We calculated the mean nearest-neighbour distance and formation energy of 10 crystals that contain lead with HSE06, using the unnamed plane-wave code. The results are shown in the table below. Unlike the other columns, the mean atomic mass needs no calculation of this kind. We can work it out from the formula alone.

```
crystal,mean nearest-neighbour distance (Å),mean atomic mass (u),formation energy (eV/atom)
BaPb2 (Pnma),3.28,184,-0.548
HgPb2Te2Se (I4/mmm),2.79,158,-0.325
Pb2TeSe (Pmmm),3.13,155,-0.522
CaPb2 (Pnma),3.22,151,-0.371
Pb2Se3S (R-3m),2.75,114,-0.004
InFe2Pb (Imm2),2.75,108,0.107
GePbAs2 (I-42d),2.57,107,0.080
PbSeS (P4/mbm),2.52,106,-0.333
ZnCu2PbSe4 (I-4),2.47,89,-0.433
CaPb3F8 (Pm-3m),2.46,68,-2.803
```

Of all the crystals in the table, BaPb2 has the largest mean nearest-neighbour distance, at 3.28 Å, and CaPb3F8 has the smallest mean nearest-neighbour distance, at 2.46 Å. Comparing any two crystals in the table, the one with the higher mean atomic mass will usually have the larger mean nearest-neighbour distance too. This is a general pattern rather than a rule without exceptions. HgPb2Te2Se does not follow this pattern. Its mean atomic mass of 158 u is higher than the 151 u of CaPb2, yet its mean nearest-neighbour distance, 2.79 Å, is smaller than that of CaPb2 (3.22 Å).